### Density and mean nearest-neighbour distance of crystals of four elements

MACE calculations at the MACE-MPA-0 level were carried out for 10 crystals of four elements, and the resulting density and mean nearest-neighbour distance are tabulated below. No calculation is required for the mean atomic mass, which is determined by the formula.

| crystal | structure | density (g/cm³) | mean nearest-neighbour distance (Å) | mean atomic mass (u) |
|---|---|---|---|---|
| La4NiPdO8 | C2/m | 6.654 | 2.14 | 60.6 |
| Co2PdIrSi8 | P2/m | 6.187 | 2.33 | 53.4 |
| CuAgSb2Se4 | Pmn2_1 | 5.751 | 2.54 | 91.4 |
| VGaGeC | P3m1 | 5.528 | 2.15 | 51.3 |
| Ga2Cu2Te3S | C2 | 5.465 | 2.44 | 85.2 |
| Al2Ga2AsN3 | R3m | 4.801 | 2.02 | 38.8 |
| RbCa2Nb3O10 | P4/mmm | 4.178 | 2.09 | 37.8 |
| AlGaIn2P4 | Pmm2 | 3.953 | 2.45 | 56.3 |
| Ba2MgB6O12 | R-3 | 3.619 | 1.53 | 26.5 |
| K4VSbO6 | P3 | 3.355 | 2.15 | 35.4 |

The highest density in the table is found for La4NiPdO8 (6.654 g/cm³), the lowest for K4VSbO6 (3.355 g/cm³). Crystals with a higher mean atomic mass tend to have a higher density as well. An exception is formed by Ga2Cu2Te3S and Co2PdIrSi8: the mean atomic mass of Ga2Cu2Te3S (85.2 u) is higher than that of Co2PdIrSi8 (53.4 u), yet its density (5.465 g/cm³) is lower than that of Co2PdIrSi8 (6.187 g/cm³). Heavier atoms are found in Ga2Cu2Te3S than in Co2PdIrSi8, yet Ga2Cu2Te3S has the lower density. The reason lies in the volume per atom, which is 25.9 Å³ for Ga2Cu2Te3S and 14.3 Å³ for Co2PdIrSi8. As density equals mean atomic mass over volume per atom, the larger volume of Ga2Cu2Te3S decides the comparison. A further exception is given by CuAgSb2Se4 and La4NiPdO8. The mean atomic mass of CuAgSb2Se4 (91.4 u) is higher than that of La4NiPdO8 (60.6 u), yet the density of CuAgSb2Se4 (5.751 g/cm³) is lower than that of La4NiPdO8 (6.654 g/cm³). Density is given by the mean atomic mass divided by the volume per atom. For CuAgSb2Se4, the heavier atoms are more than offset by a volume per atom of 26.4 Å³, against 15.1 Å³ for La4NiPdO8, so CuAgSb2Se4 is less dense than La4NiPdO8.